**Mean nearest-neighbour distance and surface energy of films with (10-10) faces**

The table below holds mean nearest-neighbour distance and surface energy for 6 films with (10-10) faces. All values were calculated with MEAM using LAMMPS 22 Jul 2025.

```
crystal       crystal structure    film  mean nearest-neighbour distance (Å)  surface energy (J/m²)
CaMg2(10-10)           P6_3/mmc  16.1 Å                                3.201                   0.69
Ti(10-10)                   hcp   5.0 Å                                2.817                   2.28
CoPd(10-10)                R-3m   3.9 Å                                2.505                   1.90
CoPt(10-10)                R-3m   6.2 Å                                2.485                   2.40
Co(10-10)              P6_3/mmc   6.5 Å                                2.453                   1.99
CoCu(10-10)               P-3m1   4.4 Å                                2.429                   1.59
```

No clear relation between surface energy and mean nearest-neighbour distance in this table. The highest surface energy belongs to CoPt(10-10) (2.40 J/m²) and the lowest to CaMg2(10-10) (0.69 J/m²).